**Crystals that contain germanium: effective electron mass, formation energy and density**

This table gives 10 crystals that contain germanium and their effective electron mass, formation energy and density. All values come from LDA calculations run in GPAW. Calculations with LDA usually underestimate volumes slightly. This makes the densities slightly too high.

```
crystal	electron mass (mₑ)	formation energy (eV/atom)	density (g/cm³)
SiGeS4 (I-4)	0.62	-0.578	2.958
Zn2SiGeP4 (I-4)	0.46	-0.276	3.938
Cs2GePbI6 (Pmc2_1)	0.49	-1.262	5.531
SiGe5C6 (P31m)	0.33	0.283	5.604
Ge3Sn3N8 (Pm)	0.18	-0.076	5.907
SiGeSn2O8 (Immm)	0.24	-2.210	6.399
HfSiGe2O8 (Cmm2)	0.36	-2.637	6.915
Hf3Ge3N8 (Pm)	0.33	-0.930	7.396
HfGeSn2O8 (Cmm2)	0.29	-2.441	7.602
Hf2GeN4 (R3m)	0.18	-1.274	9.666
```

The lowest density is found for SiGeS4, with 2.958 g/cm³. The highest is found for Hf2GeN4, with 9.666 g/cm³. Most crystals with a larger effective electron mass show a lower density. Hf3Ge3N8 goes against this tendency when set beside Ge3Sn3N8. Its effective electron mass is larger (0.33 mₑ against 0.18 mₑ). Its density is higher (7.396 g/cm³ against 5.907 g/cm³). The mean density is 7.895 g/cm³ for the 4 crystals that contain hafnium. It is 5.056 g/cm³ for the rest.